**The band gap, interlayer binding energy, electron affinity and layer spacing of selected sheets that contain selenium, as calculated**

The data set covers 8 sheets that contain selenium. For each of them the band gap, interlayer binding energy, electron affinity and layer spacing were calculated in VASP with PBE+D3(BJ), and the results are listed in the table.

| crystal | form | band gap (eV) | binding energy of the two layers (J/m²) | electron affinity (eV) | layer spacing (Å) |
|---|---|---|---|---|---|
| BiSbTeSe2 | parallel, Se over Se | 0.73 | 0.223 | 4.7 | 10.73 |
| Sb2Se3 | turned 180°, Se over a deeper Se | 0.30 | 0.389 | 4.8 | 9.56 |
| MoSe2 | turned 180°, Se over Se | 1.41 | 0.358 | 3.9 | 6.98 |
| InSe | turned 180°, Se over Se | 1.20 | 0.185 | 4.5 | 9.09 |
| PtSe2 | turned 180°, Se over Se | 0.86 | 0.277 | 4.5 | 6.24 |
| Bi2TeSe2 | parallel, Se over Se | 0.91 | 0.216 | 4.7 | 10.82 |
| SnSe2 | parallel, Se over a deeper Se | 0.65 | 0.349 | 5.3 | 6.01 |
| Bi2Se3 | parallel, Se over a deeper Se | 0.50 | 0.393 | 5.1 | 9.53 |

The electron affinity is largest for SnSe2, with 5.3 eV, and smallest for MoSe2, with 3.9 eV. As a rule, though not without exceptions, the crystals whose electron affinity is larger are those whose band gap is smaller. An example that runs the other way is SnSe2, whose electron affinity of 5.3 eV is larger than the 4.8 eV of Sb2Se3, while its band gap, 0.65 eV, is larger than the 0.30 eV found for Sb2Se3.